# Maximum shift of a host atom and maximum gap near the Fermi level for a set of point defects in crystals that contain zirconium

This table covers 7 point defects in crystals that contain zirconium. The columns give maximum shift of a host atom and maximum gap near the Fermi level, calculated with r2SCAN+D3(BJ) using the unnamed plane-wave code.

| crystal | crystal structure | defect | max. shift of a host atom (Å) | max. gap near the Fermi level (eV) |
|---|---|---|---|---|
| ZrSeS | P3m1 | S-on-Se antisite (site 2 of 3), cell of 36 atoms | 0.03 | 0.562 |
| Zr3Se4S2 | P-3m1 | Se-on-Zr antisite (next to 6 Se), cell of 36 atoms | 0.04 | 0.742 |
| ZrTiS4 | P-3m1 | Zr-on-Ti antisite, cell of 24 atoms | 0.09 | 0.548 |
| ZrHf2N4 | Cmcm | N vacancy (next to 3 Hf and 2 Zr), cell of 41 atoms | 0.11 | 0.261 |
| ZrHfSn4Se4S8 | Cm | S vacancy (site 8 of 8), cell of 35 atoms | 0.68 | 0.740 |
| Ba2ZrSnO6 | P4/mmm | Sn interstitial, cell of 31 atoms | 0.78 | 2.214 |
| ZrTiSe2S2 | P3m1 | Zr vacancy, cell of 23 atoms | 1.13 | 0.467 |

In these data, the maximum shift of a host atom does not follow the maximum gap near the Fermi level in any clear way.